Crystals that contain gold: formation energy, density, volume per atom and effective electron mass

Each row gives one of 6 crystals that contain gold, with the formation energy, density, volume per atom and effective electron mass calculated with PBE+D3(BJ) in SIESTA.

```
crystal            formation energy (eV/atom)  density (g/cm³)  volume per atom (Å³)  electron mass (mₑ)
K4AgAuP2 (C2/m)                       −0.4489              4.1                 26.70                 0.3
GaAuCl4 (C2/m)                        −0.7535              4.9                 23.21                 0.4
Cs4Ag3AuO4 (Fmm2)                     −0.8808              5.7                 26.99                 0.5
Cs2AgAuO2 (Fmmm)                      −0.8926              6.2                 26.96                 0.4
Cs4AgAu3O4 (Fmm2)                     −0.8972              6.7                 26.86                 0.4
BaAuTeF (P4/nmm)                      −1.9837              8.4                 23.87                 0.3
```

BaAuTeF has the highest density in the table (8.4 g/cm³). The lowest belongs to K4AgAuP2 (4.1 g/cm³). Ranking the crystals by density gives the sequence by formation energy turned around.